Calculated maximum gap near the Fermi level and defect formation energy for point defects in crystals that contain nitrogen

The maximum gap near the Fermi level and defect formation energy of 16 point defects in crystals that contain nitrogen are tabulated below. I obtained them from calculations with r2SCAN, carried out in VASP.

| crystal | crystal structure | defect | max. gap near the Fermi level (eV) | defect formation energy (eV) |
|---|---|---|---|---|
| B2PN | R3m | B-on-P antisite, cell of 52 atoms | 0.2 | 0.82 |
| YSc2AlN4 | P2/m | N vacancy (next to 1 Al, 3 Sc and 2 Y), cell of 31 atoms | 0.6 | 3.86 |
| Ga3AsN2 | Cmc2_1 | Ga vacancy (3-fold site), cell of 35 atoms | 0.6 | 5.01 |
| ScGa5N6 | R3 | N interstitial, cell of 25 atoms | 0.7 | 3.33 |
| Al3Ga2InN6 | Cm | Ga vacancy (site 1 of 2), cell of 23 atoms | 0.8 | 7.11 |
| Y3Sc2AlN6 | P3m1 | N vacancy (site 5 of 6), cell of 35 atoms | 0.8 | 3.94 |
| AlGa3In2N6 | P3m1 | Al-on-In antisite (site 2 of 2), cell of 36 atoms | 1.1 | −3.69 |
| ScInN2 | Pmmn | N vacancy (next to 4 In and 2 Sc), cell of 31 atoms | 1.3 | 2.87 |
| AlGa2N3 | Imm2 | Al vacancy, cell of 29 atoms | 1.5 | 9.42 |
| Zn4Si3GeN8 | P1 | Si vacancy (site 2 of 3), cell of 31 atoms | 1.7 | 10.88 |
| InAlN2 | P3m1 | N vacancy (next to 3 Al and 1 In), cell of 35 atoms | 1.9 | 4.40 |
| ScAlInN3 | P3m1 | In-on-Sc antisite, cell of 24 atoms | 2.3 | 4.77 |
| Al3BN4 | Cmc2_1 | B vacancy, cell of 31 atoms | 2.6 | 7.46 |
| ZnN6 | C2 | Cl interstitial, cell of 29 atoms | 3.3 | 0.87 |
| Si2GeN4 | P2_1/m | Ge-on-Si antisite (site 1 of 2), cell of 28 atoms | 4.2 | 2.74 |
| H4NF | P6_3mc | F vacancy, cell of 35 atoms | 5.2 | 6.09 |

No crystal in the table exceeds the F vacancy in H4NF in maximum gap near the Fermi level (5.2 eV), and none falls below the B-on-P antisite in B2PN (0.2 eV). Defect formation energy and maximum gap near the Fermi level do not appear to be related in any obvious way here. For the defects, which are neutral, the energies assume exchange of atoms with the pure elements.